This table gives 9 films that contain strontium with their mean nearest-neighbour distance, surface energy and band gap, calculated in CP2K with PBE.

```
crystal,crystal structure,film,mean nearest-neighbour distance (Å),surface energy (J/m²),band gap (eV)
BaSrF4(11-20),R-3m,6.4 Å,2.53,0.49,5.23
SrAgSeF(100),P4/nmm,8.4 Å,2.54,0.60,0.76
SrBrF(100),P4/nmm,6.3 Å,2.71,0.50,3.85
SrAlGe(11-20),P-6m2,6.5 Å,2.77,0.78,0.00
SrTiO3(100),I4/mcm,5.5 Å,1.98,0.83,3.03
SrNi2As2(101),I4/mmm,11.6 Å,2.50,0.72,0.00
SrRuO3(001),Pnma,5.5 Å,2.05,0.96,0.00
SrTe(110),rock salt,9.4 Å,3.23,0.61,1.52
SrO(001),rock salt,13.0 Å,2.55,0.52,2.63
```

Crystals with a higher surface energy mostly have a smaller band gap, with some exceptions. SrTiO3(100) and SrAgSeF(100) go against this: SrTiO3(100) has the higher surface energy (0.83 J/m² against 0.60 J/m²) but the larger band gap (3.03 eV against 0.76 eV). Band gap averages 3.28 eV over the 3 crystals that contain fluorine and 1.20 eV over the remaining ones.